The maximum shift of a host atom and gap between filled and empty levels of point defects in crystals that contain sulfur

We look at 9 point defects in crystals that contain sulfur in this table. The columns hold the maximum shift of a host atom and gap between filled and empty levels. Every value was calculated with GPAW using PBEsol.

| crystal | crystal structure | defect | max. shift of a host atom (Å) | gap between filled and empty levels (eV) |
|---|---|---|---|---|
| Sn3Se2S | P-3m1 | S vacancy, cell of 23 atoms | 0.13 | 0.00 |
| AlPbS2F | P4/mmm | F vacancy, cell of 29 atoms | 0.20 | 0.00 |
| LiAlS2 | R3m | H interstitial, cell of 29 atoms | 0.32 | 0.00 |
| Zn2Hg2SeS3 | P3m1 | Hg vacancy (next to 1 S and 3 Se), cell of 31 atoms | 0.40 | 0.00 |
| CaGa2S4 | Cccm | F interstitial, cell of 29 atoms | 0.48 | 0.00 |
| ZnS | P6_3mc | S vacancy (site 1 of 3), cell of 35 atoms | 0.54 | 2.02 |
| LiGaS2 | P3m1 | S vacancy (next to 1 Ga and 3 Li), cell of 35 atoms | 0.54 | 0.96 |
| MgZn2S3 | P3m1 | S vacancy (next to 4 Zn), cell of 23 atoms | 0.62 | 1.53 |
| PtS | P4_2/mmc | Pt interstitial, +1.5% biaxial strain in the (001) plane, cell of 33 atoms | 1.21 | 0.29 |

Which crystal has the largest maximum shift of a host atom? It is the Pt interstitial in PtS, at 1.21 Å. The smallest belongs to the S vacancy in Sn3Se2S, at 0.13 Å. Now compare gap between filled and empty levels and maximum shift of a host atom. Crystals with a larger gap between filled and empty levels mostly have a larger maximum shift of a host atom as well. This is a tendency, not a strict rule. Here is a case that breaks the rule. The S vacancy in ZnS has a gap between filled and empty levels of 2.02 eV, the Pt interstitial in PtS one of 0.29 eV. So the gap between filled and empty levels is larger for the S vacancy in ZnS. Its maximum shift of a host atom is 0.54 Å, though, and that is smaller than 1.21 Å for the Pt interstitial in PtS.